## Young's modulus, bulk modulus, basal-plane lattice thermal conductivity at 300 K and minimum optical phonon frequency of crystals that contain sulfur

The table lists Young's modulus, bulk modulus, basal-plane lattice thermal conductivity at 300 K and minimum optical phonon frequency for 6 crystals that contain sulfur. All values were calculated with PET-OMat-S in UPET.

| crystal | structure | Young's modulus (GPa) | bulk modulus (GPa) | basal-plane lattice thermal conductivity at 300 K (W/(m K)) | min. optical phonon at Γ (cm⁻¹) |
|---|---|---|---|---|---|
| Zn3Te2S | P3m1 | 61.6 | 48 | 4.94 | 37.2 |
| GaCuHg2S4 | I-4 | 63.9 | 60 | 1.32 | 39.4 |
| Mg2ZnCdS4 | P3m1 | 55.2 | 57 | 9.44 | 41.0 |
| ZnCdSeS | P3m1 | 55.0 | 52 | 10.00 | 48.2 |
| ZnBeS2 | P-4m2 | 114.6 | 80 | 26.92 | 144.7 |
| LiIrS2 | P-3m1 | 99.4 | 76 | 17.43 | 156.3 |

Crystals with a higher minimum optical phonon frequency mostly have a higher basal-plane lattice thermal conductivity at 300 K as well. GaCuHg2S4 and Zn3Te2S go against this: GaCuHg2S4 has the higher minimum optical phonon frequency of the two (39.4 cm⁻¹ against 37.2 cm⁻¹), yet its basal-plane lattice thermal conductivity at 300 K is lower, 1.32 W/(m K) against 4.94 W/(m K). The minimum optical phonon frequency is highest for LiIrS2 and lowest for Zn3Te2S, at 156.3 cm⁻¹ and 37.2 cm⁻¹ respectively.